Below are 14 crystals of space group P6mm. The volume per atom and density shown for them are PBE results from the unnamed code. The mean atomic mass is given by the composition. The calculations do not produce it.

```
crystal   mean atomic mass (u)  volume per atom (Å³)  density (g/cm³)
CaTeI3                   109.7                 55.61              3.3
GaInTe3                  113.5                 45.40              4.2
BaTl4S4                  120.3                 38.92              5.1
KGeO                      42.6                 31.78              2.2
Mg3ZrN                    35.6                 30.71              1.9
HfNbSe4                   97.9                 29.18              5.6
BeCd2S3                   55.0                 28.68              3.2
Li3Hf3Pb                 109.1                 19.48              9.3
Ge2BiO2                   77.2                 17.19              7.5
Mo3H                      72.2                 14.98              8.0
WC3                       55.0                 14.19              6.4
Sc3BN2                    28.9                 12.98              3.7
TlH5                      34.9                  9.27              6.3
PdB3                      34.7                  9.21              6.3
```

Put the volume per atom next to the mean atomic mass. Where the volume per atom is larger, the mean atomic mass is mostly higher as well. KGeO and Li3Hf3Pb break the pattern. The volume per atom of KGeO is larger: 31.78 Å³ against 19.48 Å³. But its mean atomic mass is lower: 42.6 u against 109.1 u. One more exception involves Mg3ZrN and Ge2BiO2. On volume per atom, Mg3ZrN is ahead with the larger value: 30.71 Å³ against 17.19 Å³. On mean atomic mass, though, Mg3ZrN comes out lower: 35.6 u against 77.2 u. Compare HfNbSe4 and BeCd2S3. Their volume per atom is nearly the same, 29.18 Å³ and 28.68 Å³. Their mean atomic mass is clearly different, 97.9 u and 55.0 u. CaTeI3 has the largest volume per atom here, 55.61 Å³. PdB3 has the smallest, 9.21 Å³.